The following table brings together 11 crystals that contain copper, with minimum optical phonon frequency and volume per atom for each, as calculated with AM05 in the program SIESTA 5.4.2.

```json
[
  {"crystal": "Cu2PbS2", "structure": "I4/mmm", "min. optical phonon at Γ (cm⁻¹)": 28.00, "volume per atom (Å³)": 17.506},
  {"crystal": "Ba2CuClO2", "structure": "R-3m", "min. optical phonon at Γ (cm⁻¹)": 44.68, "volume per atom (Å³)": 24.888},
  {"crystal": "NaSc2CuTe4", "structure": "P4/mmm", "min. optical phonon at Γ (cm⁻¹)": -59.19, "volume per atom (Å³)": 25.100},
  {"crystal": "NiCu2Ag", "structure": "P4/mmm", "min. optical phonon at Γ (cm⁻¹)": 117.70, "volume per atom (Å³)": 12.286},
  {"crystal": "TlCu2Br3", "structure": "Cmcm", "min. optical phonon at Γ (cm⁻¹)": 20.65, "volume per atom (Å³)": 27.369},
  {"crystal": "Cu2AgRh", "structure": "P4/mmm", "min. optical phonon at Γ (cm⁻¹)": 47.96, "volume per atom (Å³)": 13.168},
  {"crystal": "CuInS2", "structure": "I-42d", "min. optical phonon at Γ (cm⁻¹)": 73.03, "volume per atom (Å³)": 21.288},
  {"crystal": "Cu2Si", "structure": "P-62m", "min. optical phonon at Γ (cm⁻¹)": 106.69, "volume per atom (Å³)": 11.805},
  {"crystal": "CuO", "structure": "P4_2/mmc", "min. optical phonon at Γ (cm⁻¹)": 165.16, "volume per atom (Å³)": 10.735},
  {"crystal": "CaCuP", "structure": "P6_3/mmc", "min. optical phonon at Γ (cm⁻¹)": 105.97, "volume per atom (Å³)": 18.079},
  {"crystal": "CdCuS2", "structure": "P3m1", "min. optical phonon at Γ (cm⁻¹)": 51.98, "volume per atom (Å³)": 20.800}
]
```

At one end of the range stands TlCu2Br3, whose volume per atom of 27.369 Å³ is the largest here. At the other end is CuO, with 10.735 Å³. In most cases, the crystals with the higher minimum optical phonon frequency turn out to be the ones with the smaller volume per atom. CuInS2 and Cu2PbS2 go against the tendency: CuInS2 has the higher minimum optical phonon frequency of the two (73.03 cm⁻¹ against 28.00 cm⁻¹), while its volume per atom is larger (21.288 Å³ against 17.506 Å³). A negative number in this table of phonon frequencies does not describe a real vibration at all. It stands for an imaginary frequency, and it shows that the structure is not stable in this arrangement.